# Calculated net spin moments per atom of crystals of space group P-4m2 that contain copper

Listed here are 10 crystals of space group P-4m2 that contain copper together with their net spin moments per atom. The calculations used LDA as implemented in SIESTA. The crystal structures were relaxed beforehand with PBEsol. Mean atomic masses come straight from the formulas, not from the calculations.

\begin{tabular}{lrr}
\hline
crystal & net moment per atom (μB) & mean atomic mass (u) \\
\hline
Mn2CuAgSb2 & 0.000 & 87 \\
FeCo3Cu3W & 0.502 & 76 \\
Mn2CuAgAs2 & 0.000 & 72 \\
FeCo3Cu3Mo & 0.520 & 65 \\
NbFeCo3Cu3 & 0.562 & 65 \\
CrFeCo3Cu3 & 0.736 & 59 \\
CsVCuN2 & 0.047 & 55 \\
Al2Co2NiCu & 0.484 & 49 \\
RbVCuN2 & 0.056 & 46 \\
KVCuN2 & 0.053 & 36 \\
\hline
\end{tabular}

- In KVCuN2 0.053 μB, RbVCuN2 0.056 μB, CsVCuN2 0.047 μB, only one element changes, going down a group, but the net spin moment per atom shows no steady direction.
- Sorting the table by net spin moment per atom leaves the mean atomic mass without any clear pattern.
- Split by whether they contain cobalt, the crystals differ in mean net spin moment per atom: 0.561 μB for those 5, 0.031 μB for the others.